Volume per atom and lattice parameter b, calculated with HSE06 in the unnamed plane-wave code, for 9 crystals of space group Cmcm that contain boron. Values are below. Mean atomic mass here is a formula value, not an output of the runs.

| crystal | volume per atom (Å³) | b (Å) | mean atomic mass (u) |
|---|---|---|---|
| NiB | 7.8 | 7.344 | 34.75 |
| VB | 8.8 | 7.950 | 30.88 |
| MoB | 10.1 | 8.437 | 53.38 |
| TiB | 10.4 | 8.426 | 29.34 |
| LiBF4 | 11.2 | 7.215 | 15.62 |
| NbB | 11.3 | 8.702 | 51.86 |
| NaBF4 | 12.3 | 6.250 | 18.30 |
| HfB | 12.9 | 9.147 | 94.65 |
| AgBF4 | 14.4 | 6.548 | 32.45 |

- Largest value of lattice parameter b is for HfB (9.147 Å). Smallest is for NaBF4 (6.250 Å).
- Most crystals here follow one pattern. The higher the mean atomic mass, the larger the lattice parameter b. A few break it.
- NiB is an exception with respect to TiB. Its mean atomic mass is higher (34.75 u against 29.34 u), but its lattice parameter b is smaller (7.344 Å against 8.426 Å).
- Split the table. The 3 crystals that contain fluorine have a mean lattice parameter b of 6.671 Å. The remaining ones have 8.334 Å.